## Computed birefringence and band gap of crystals that contain strontium

We calculated the birefringence and band gap of 7 crystals that contain strontium with r2SCAN. The calculations were run in the unnamed code, and the results are collected in the table below.

```
crystal    structure  birefringence, extraordinary less ordinary index  band gap (eV)
BaSr3O4        Pm-3m                                              0.00           2.93
Sr2NbAlO6      Fm-3m                                              0.00           3.50
SrCu2O2     I4_1/amd                                             −0.07           2.12
Sr2NbInO6      Fm-3m                                              0.00           4.17
SrSnO3          R-3c                                             −0.02           2.56
Sr2TiO4       I4/mmm                                             −0.05           2.43
Sr2LaNbO6      Fm-3m                                              0.00           3.62
```

The birefringence and the band gap tend to go together here. Where the birefringence is higher, the band gap is mostly larger as well.